**Computed values of volume per atom and density of states near the Fermi level for crystals with the Heusler structure**

For 8 crystals with the Heusler structure, the volume per atom and density of states near the Fermi level were calculated with r2SCAN+rVV10, using VASP, and are given below.

| crystal | volume per atom (Å³) | DOS within 0.2 eV of the Fermi level (states/eV per atom) |
|---|---|---|
| NbAlOs2 | 14.893 | 0.1 |
| Li2AuPd | 13.407 | 0.2 |
| LiGa2Pt | 14.093 | 0.2 |
| HfNi2Sn | 14.929 | 0.5 |
| Lu2MgAl | 22.839 | 0.5 |
| Lu2MgGa | 22.270 | 0.5 |
| Lu2MgIn | 24.424 | 0.6 |
| TiNbMo2 | 16.209 | 1.1 |

No crystal in the table had a density of states near the Fermi level above that of TiNbMo2, which was 1.1 states/eV per atom, or below that of NbAlOs2, which was 0.1 states/eV per atom. Crystals with a higher density of states near the Fermi level mostly had a larger volume per atom as well. TiNbMo2 and Lu2MgAl went against this. With a density of states near the Fermi level of 1.1 states/eV per atom, TiNbMo2 exceeded Lu2MgAl, at 0.5 states/eV per atom, yet the volume per atom of TiNbMo2 was 16.209 Å³ and thus smaller than the 22.839 Å³ of Lu2MgAl.